We calculated densities of states near the Fermi level for 9 crystals that contain germanium with RPBE in SIESTA, and the results are collected in the table below. The crystal structures had been relaxed beforehand with LDA. The mean atomic mass column is worked out from the formula and is not an output of the calculations.

```
crystal      structure  DOS within 0.2 eV of the Fermi level (states/eV per atom)  mean atomic mass (u)
NiPtGe2         Pmc2_1                                                       0.28                  99.8
NiPdGe2         Pmc2_1                                                       0.29                  77.6
NiGe              Pnma                                                       0.29                  65.7
NiIrGe2         Pmc2_1                                                       0.30                  99.0
CoNiGe2         Pmc2_1                                                       0.33                  65.7
Ni2SiGe           P2_1                                                       0.35                  54.5
ZrTiGe2           Amm2                                                       0.40                  71.1
Ti3Pd3Si2Ge      P-62m                                                       0.52                  65.7
Ti3Co3Si2Ge      P-62m                                                       0.72                  49.9
```

In most cases a higher density of states near the Fermi level goes along with a lower mean atomic mass. The trend breaks for ZrTiGe2 and NiGe. With 0.40 states/eV per atom against 0.29 states/eV per atom, the density of states near the Fermi level of ZrTiGe2 is higher, while its mean atomic mass of 71.1 u is higher than the 65.7 u of NiGe.